## Calculated mean nearest-neighbour distance, density of states near the Fermi level and formation energy of crystals that contain mercury

This table holds mean nearest-neighbour distance, density of states near the Fermi level and formation energy of 11 crystals that contain mercury, all worked out by calculation in SIESTA 5.4.2 with vdW-DF-C09.

| crystal | structure | mean nearest-neighbour distance (Å) | DOS within 0.2 eV of the Fermi level (states/eV per atom) | formation energy (eV/atom) |
|---|---|---|---|---|
| Hg4SnS5 | R-3m | 2.742 | 0.21 | -0.4707 |
| Zr3Ti3Hg2 | R32 | 2.729 | 0.73 | -0.3786 |
| MnHg2Pb2 | Fmmm | 2.726 | 0.58 | 0.2505 |
| MnGa2Hg2 | Fmmm | 2.491 | 0.53 | -0.0360 |
| HgGe4S5 | I4/mmm | 2.649 | 0.13 | -0.5534 |
| SrHgCl3 | R3c | 2.851 | 0.33 | -1.8010 |
| HgPb2Te3 | Immm | 3.123 | 0.28 | -0.2775 |
| HgPb2Se3 | Immm | 2.938 | 0.10 | -0.4744 |
| MnHg2Ge2 | Fmmm | 2.475 | 0.40 | 0.0156 |
| GaHgSe2 | R-3m | 2.760 | 0.19 | -0.4030 |
| MnHg2Sn2 | Fmmm | 2.610 | 0.39 | 0.0659 |

Of the crystals listed, Zr3Ti3Hg2 has the highest density of states near the Fermi level (0.73 states/eV per atom). The lowest belongs to HgPb2Se3 (0.10 states/eV per atom). On the whole, the density of states near the Fermi level is higher where the formation energy is higher. MnHg2Sn2 and Zr3Ti3Hg2 are an exception. The formation energy of MnHg2Sn2, 0.0659 eV/atom, exceeds that of Zr3Ti3Hg2, -0.3786 eV/atom, yet the density of states near the Fermi level of MnHg2Sn2 is lower: 0.39 states/eV per atom against 0.73 states/eV per atom. The same holds for GaHgSe2 compared with SrHgCl3. The formation energy of GaHgSe2, -0.4030 eV/atom, is higher than the -1.8010 eV/atom of SrHgCl3, yet its density of states near the Fermi level, 0.19 states/eV per atom, is lower than 0.33 states/eV per atom. Along MnHg2Ge2 0.40 states/eV per atom, MnHg2Sn2 0.39 states/eV per atom, MnHg2Pb2 0.58 states/eV per atom only one element changes, moving down its group. The density of states near the Fermi level does not follow a single direction.